## Calculated formation energy, maximum zone-centre phonon frequency without LO shift and volume per atom of crystals that contain germanium

Calculations with PET-OMat-S in UPET gave the formation energy, maximum zone-centre phonon frequency without LO shift and volume per atom of 14 crystals that contain germanium. The table shows the results.

| crystal | structure | formation energy (eV/atom) | max. phonon at Γ, no LO shift (cm⁻¹) | volume per atom (Å³) |
|---|---|---|---|---|
| Co3PtSi3Ge | R3 | -0.428 | 378.6 | 12.20 |
| AlGeP | P3m1 | -0.363 | 424.8 | 21.85 |
| Mo3Si4Ge2 | C2/m | -0.345 | 396.4 | 14.15 |
| W3MoSi7Ge | Imm2 | -0.308 | 415.5 | 13.86 |
| NiIrGe2 | Pmc2_1 | -0.303 | 259.2 | 14.83 |
| GeBi2S4 | I-4m2 | -0.206 | 221.9 | 25.11 |
| SiGe5N8 | R-3m | -0.164 | 808.6 | 9.91 |
| MoGe | P2_13 | -0.116 | 297.4 | 15.60 |
| Ag2GeTe3 | Cmc2_1 | -0.092 | 213.5 | 32.29 |
| GeSb2Te2Se2 | Imm2 | -0.088 | 196.5 | 30.55 |
| Si7Ge | Amm2 | 0.008 | 496.2 | 20.77 |
| SiGe2Sn | P-4m2 | 0.076 | 349.4 | 25.69 |
| Si3GeC2 | P6_3mc | 0.184 | 836.0 | 13.16 |
| ZnGeB2C | Pmn2_1 | 0.431 | 1188.0 | 12.65 |

In most cases, a higher maximum zone-centre phonon frequency without LO shift comes with a smaller volume per atom. Si7Ge and Co3PtSi3Ge break the pattern. The maximum zone-centre phonon frequency without LO shift is 496.2 cm⁻¹ for Si7Ge and 378.6 cm⁻¹ for Co3PtSi3Ge. The volume per atom is 20.77 Å³ for Si7Ge and 12.20 Å³ for Co3PtSi3Ge, so that of Si7Ge is larger. This is not the only exception. For AlGeP and NiIrGe2, the maximum zone-centre phonon frequency without LO shift is 424.8 cm⁻¹ and 259.2 cm⁻¹, so AlGeP has the higher maximum zone-centre phonon frequency without LO shift. The volume per atom is 21.85 Å³ for AlGeP and 14.83 Å³ for NiIrGe2, so the volume per atom of AlGeP is larger.